We calculated the density of states near the Fermi level and work function of 10 films that contain titanium with PBEsol, using GPAW 26.7.0. The results are listed below.

| crystal | crystal structure | film | DOS within 0.2 eV of the Fermi level (states/eV per atom) | work function (eV) |
|---|---|---|---|---|
| TiAl(110) | P4/mmm | 7.9 Å | 1.07 | 4.1 |
| TiS(10-10) | NiAs type | 8.3 Å | 1.13 | 4.0 |
| TiCrN2(110) | P4/mmm | 8.3 Å | 0.45 | 3.4 |
| TiTa(010) | Cmmm | 6.9 Å | 1.70 | 4.8 |
| TiNb2CN2(010) | Imm2 | 8.7 Å | 0.46 | 3.1 |
| Ti2SiGe(010) | – | 7 Å, Ge at the surface | 0.74 | 4.1 |
| Ti2CN(110) | P4/mmm | 6.4 Å | 0.31 | 3.6 |
| LuTiN2(110) | P4/mmm | 8.9 Å | 0.23 | 2.4 |
| Hf2TiC3(001) | Immm | 19.1 Å | 0.25 | 3.4 |
| TiOs(110) | CsCl type | 13.0 Å | 0.60 | 4.7 |

The density of states near the Fermi level and the work function tend to rise together: a higher density of states near the Fermi level usually comes with a larger work function. TiS(10-10) and TiOs(110) go against this tendency. TiS(10-10) has the higher density of states near the Fermi level (1.13 states/eV per atom against 0.60 states/eV per atom), yet its work function is smaller: 4.0 eV against 4.7 eV. TiNb2CN2(010) is another exception: it has the higher density of states near the Fermi level (0.46 states/eV per atom against 0.31 states/eV per atom for Ti2CN(110)), yet its work function is smaller (3.1 eV against 3.6 eV). Of all entries, TiTa(010) has the largest work function (4.8 eV) and LuTiN2(110) the smallest work function (2.4 eV). The mean work function is 3.1 eV among the 4 crystals that contain nitrogen and 4.2 eV among the rest.